# Volume per atom, formation energy and density for crystals of space group Pm

Calculations with r2SCAN in VASP gave the volume per atom, formation energy and density shown here. The table contains 12 crystals of space group Pm. The mean atomic mass was taken from the formula, not from the calculations.

```
crystal        volume per atom (Å³)  mean atomic mass (u)  formation energy (eV/atom)  density (g/cm³)
TaNbSb2O10                   13.673                 48.38                      -2.222              5.9
La3Y3Ta2O14                  14.033                 57.70                      -3.750              6.8
Nb7NiSi8                     14.961                 58.36                      -0.516              6.5
Si3Ge11Sn2                   23.664                 70.04                       0.067              4.9
LaIn4Bi3O12                  13.882                 70.86                      -1.883              8.5
Ni2PdRuGe4                   14.435                 76.92                      -0.298              8.8
Ga2In3Tl3C6                  17.132                 83.51                       1.074              8.1
AlIn7Sb3As2P3                29.057                 89.92                      -0.310              5.1
In3SbAsP                     29.659                 95.35                      -0.302              5.3
Sb3As5Te6                    29.380                107.53                       0.003              6.1
Pd4Ge2SnPb                   18.266                112.11                      -0.402             10.2
Pt2Ir2SiGe3                  15.677                127.57                      -0.540             13.5
```

In most cases, the crystal with the higher formation energy also has the larger volume per atom. Some pairs break this pattern. Ga2In3Tl3C6 and In3SbAsP form an exception. The formation energy of Ga2In3Tl3C6 is 1.074 eV/atom, against -0.302 eV/atom for In3SbAsP. The volume per atom of Ga2In3Tl3C6 is 17.132 Å³, which is smaller than the 29.659 Å³ of In3SbAsP. The formation energy is almost equal for Ni2PdRuGe4 (-0.298 eV/atom) and In3SbAsP (-0.302 eV/atom). The volume per atom is 14.435 Å³ for Ni2PdRuGe4 and 29.659 Å³ for In3SbAsP. In3SbAsP has the largest volume per atom, with 29.659 Å³. TaNbSb2O10 has the smallest, with 13.673 Å³. Among the crystals, 3 contain arsenic. Their mean volume per atom is 29.365 Å³, against 16.191 Å³ for the rest.